Below are the calculated formation energy and band gap of 11 crystals of three elements. The calculations used PBE as implemented in ABINIT 10.8.3. The mean atomic mass depends only on the formula of a crystal and is therefore not part of the calculated results.

```
crystal      structure  formation energy (eV/atom)  mean atomic mass (u)  band gap (eV)
Na4SnO4            P-1                      -1.521                  30.5          2.110
NbV4C5          I4/mmm                      -0.460                  35.7          0.000
Ti6Si2B          P-62m                      -0.658                  39.4          0.000
K3BrCl2          P-6m2                      -1.913                  44.7          4.340
Al10WMo           P312                      -0.201                  45.8          0.000
ScCo4Si          P-6m2                      -0.339                  51.5          0.000
Fe2BSb            P2_1                       0.202                  61.1          0.000
AlCuAg            P3m1                      -0.024                  66.1          0.000
Ga4BiAs3         P-4m2                      -0.221                  89.1          0.000
Hf2CN               Cm                      -1.416                  95.7          0.000
MnPtSn    half-Heusler                      -0.358                 122.9          0.000
```

In most pairs of crystals, the one with the larger band gap has the lower formation energy. In formation energy, the table spans from K3BrCl2, at -1.913 eV/atom, up to Fe2BSb, at 0.202 eV/atom. As is common for PBE, the calculated band gaps are usually below the measured values.